### Band gap, formation energy, mean nearest-neighbour distance and static permittivity for a set of crystals that contain iodine: calculated values

This section reports calculated band gap, formation energy, mean nearest-neighbour distance and static permittivity for 6 crystals that contain iodine. All values were obtained with LDA as implemented in the unnamed plane-wave code.

\begin{tabular}{lrrrrr}
\hline
crystal & structure & band gap (eV) & formation energy (eV/atom) & mean nearest-neighbour distance (Å) & static relative permittivity \\
\hline
Ba4ICl7 & Pm & 3.9 & -2.74 & 3.0700 & 9.8 \\
Sr4ICl7 & Pm & 4.0 & -2.66 & 2.9234 & 11.2 \\
Ba4I5Cl3 & Pm & 3.3 & -2.43 & 3.1855 & 8.7 \\
Ba4I7Cl & Pm & 2.9 & -2.28 & 3.3335 & 10.3 \\
BaI2 & Pnma & 2.9 & -2.20 & 3.4172 & 10.7 \\
La2I3Br3 & Amm2 & 1.7 & -2.14 & 3.0675 & 9.9 \\
\hline
\end{tabular}

For the crystals listed, the formation energy gives no reliable indication of the static permittivity. The highest static permittivity in the table belongs to Sr4ICl7 (11.2), the lowest to Ba4I5Cl3 (8.7). Calculations with LDA commonly underestimate band gaps relative to measurement.